**Calculated band gaps of crystals that contain tellurium**

We calculated the band gaps of 8 crystals that contain tellurium. The method was HSE03, and the program was VASP 6.6.1. The results are in the table. Before these calculations, the structures were relaxed with PBE+D3(BJ). No calculation was needed for the mean atomic mass. The formula fixed it.

| crystal | structure | band gap (eV) | mean atomic mass (u) |
|---|---|---|---|
| Sb2Te3 | R-3m | 0.00 | 125.3 |
| SbTe | P6_3/mmc | 0.00 | 124.7 |
| Sn2Te2SeS | P2/m | 0.00 | 100.6 |
| HfTe2 | CdI2 type | 0.00 | 144.6 |
| BiSbTe3 | C2/m | 0.19 | 142.7 |
| Sb2TeSe2 | R-3m | 0.31 | 105.8 |
| Bi6Sb2Te10SeS | P1 | 0.45 | 144.2 |
| VReTeS3 | Pmn2_1 | 0.59 | 76.8 |

No clear pattern connected band gap with mean atomic mass among these crystals. The 3 crystals that contain sulfur had a mean band gap of 0.35 eV. The others averaged 0.10 eV.